# Calculated shear modulus and density of crystals that contain platinum

In this round I calculated shear modulus and density for 6 crystals that contain platinum using SIESTA with RPBE, and I list the values here.

\begin{tabular}{lrrr}
\hline
crystal & structure & shear modulus (GPa) & density (g/cm³) \\
\hline
CsRbPtCl6 & F-43m & 5.97 & 3.6 \\
PdPtCl8 & Imm2 & 8.21 & 3.9 \\
PdPtBr8 & Imm2 & 5.49 & 5.2 \\
Al4CoPt & I422 & 36.58 & 6.5 \\
ScPt & CsCl type & 46.36 & 10.8 \\
NiPtRu2 & P4/mmm & 120.99 & 13.6 \\
\hline
\end{tabular}

I find the highest density for NiPtRu2, at 13.6 g/cm³, and the lowest density for CsRbPtCl6, at 3.6 g/cm³. As far as I can see, the shear modulus tends to follow the density: where the density is higher, the shear modulus is usually higher too. I note an exception in PdPtBr8 compared with CsRbPtCl6: its density is higher (5.2 g/cm³ versus 3.6 g/cm³), while its shear modulus is lower (5.49 GPa versus 5.97 GPa).